Selected point defects in crystals that contain ruthenium: calculated change in volume per atom and distance to the site's neighbours

The 10 point defects in crystals that contain ruthenium below are listed with their change in volume per atom and distance to the site's neighbours, computed by r2SCAN in the unnamed plane-wave code.

| crystal | crystal structure | defect | change in volume (%) | mean distance to neighbours (Å) |
|---|---|---|---|---|
| RuO2 | rutile | 25% Cd | 6.8 | 2.190 |
| RuPSe | P2_1/c | 12.5% Te | 3.5 | 2.542 |
| BaRu2O6 | P-31m | 5.56% Cl | 2.9 | 2.468 |
| RuSi | P2_13 | 25% Ir | 1.2 | 2.706 |
| Al6CoRh2Ru3 | Cmmm | Ir-doped, cell of 48 atoms | 0.6 | 2.595 |
| NiRuSi2 | P2_1 | 12.5% Ir | 0.2 | 2.647 |
| Al3Ru4Mo | I4/mmm | Ir-doped, cell of 32 atoms | 0.1 | 2.627 |
| SrRu2O6 | P-31m | N-doped, cell of 27 atoms | 0.1 | 1.802 |
| TiNbAl2Ru4 | R-3m | Ta-doped, cell of 32 atoms | 0.0 | 2.643 |
| ThRu2Ge2 | I4/mmm | As-doped, cell of 25 atoms | 0.0 | 2.470 |

The distance to the site's neighbours ranges from 1.802 Å for N-doped SrRu2O6 to 2.706 Å for RuSi with 25% Ir. Sorting by change in volume per atom does not bring the values of distance to the site's neighbours into any recognizable order. Crystals that contain oxygen (3 in the table) average 2.153 Å in distance to the site's neighbours, against 2.604 Å for the others.